I calculated outward shift of the neighbours and maximum shift of a host atom for 12 point defects in crystals that contain iron with MACE-MPA-0, using MACE 0.3.16. The results are collected in the table below.

```json
[
  {"crystal": "FeCo", "crystal structure": "R-3m", "defect": "Fe-on-Co antisite, cell of 32 atoms", "mean outward shift of neighbours (Å)": 0.017, "max. shift of a host atom (Å)": 0.024},
  {"crystal": "Ga5Fe3Co8", "crystal structure": "R-3m", "defect": "Fe vacancy (site 1 of 2), cell of 47 atoms", "mean outward shift of neighbours (Å)": -0.027, "max. shift of a host atom (Å)": 0.045},
  {"crystal": "AlFe3", "crystal structure": "Fm-3m", "defect": "Fe vacancy (next to 8 Fe), cell of 31 atoms", "mean outward shift of neighbours (Å)": -0.046, "max. shift of a host atom (Å)": 0.046},
  {"crystal": "Mg6CdFeO8", "crystal structure": "P4/mmm", "defect": "O vacancy (next to 6 Mg), cell of 31 atoms", "mean outward shift of neighbours (Å)": 0.044, "max. shift of a host atom (Å)": 0.061},
  {"crystal": "Fe2NiPt", "crystal structure": "Cmmm", "defect": "Pt vacancy, cell of 31 atoms", "mean outward shift of neighbours (Å)": -0.056, "max. shift of a host atom (Å)": 0.071},
  {"crystal": "TiFe2Sn", "crystal structure": "Heusler", "defect": "Fe-on-Sn antisite, cell of 32 atoms", "mean outward shift of neighbours (Å)": -0.088, "max. shift of a host atom (Å)": 0.088},
  {"crystal": "Mg2FeH6", "crystal structure": "Fm-3m", "defect": "Fe vacancy, cell of 35 atoms", "mean outward shift of neighbours (Å)": 0.074, "max. shift of a host atom (Å)": 0.092},
  {"crystal": "FeSe2", "crystal structure": "Pnnm", "defect": "Fe-on-Se antisite, cell of 24 atoms", "mean outward shift of neighbours (Å)": 0.015, "max. shift of a host atom (Å)": 0.104},
  {"crystal": "LaFe4P12", "crystal structure": "Im-3", "defect": "Fe vacancy, cell of 33 atoms", "mean outward shift of neighbours (Å)": 0.098, "max. shift of a host atom (Å)": 0.109},
  {"crystal": "ZnFe2HgSb4", "crystal structure": "P-3m1", "defect": "Zn-on-Hg antisite, cell of 48 atoms", "mean outward shift of neighbours (Å)": -0.091, "max. shift of a host atom (Å)": 0.116},
  {"crystal": "Al4FeHgS8", "crystal structure": "F-43m", "defect": "Al vacancy, cell of 27 atoms", "mean outward shift of neighbours (Å)": 0.042, "max. shift of a host atom (Å)": 0.267},
  {"crystal": "ZrFe2", "crystal structure": "cubic Laves", "defect": "Zr vacancy, cell of 23 atoms", "mean outward shift of neighbours (Å)": -0.035, "max. shift of a host atom (Å)": 0.291}
]
```

I see no clear relation between the maximum shift of a host atom and the outward shift of the neighbours in this table.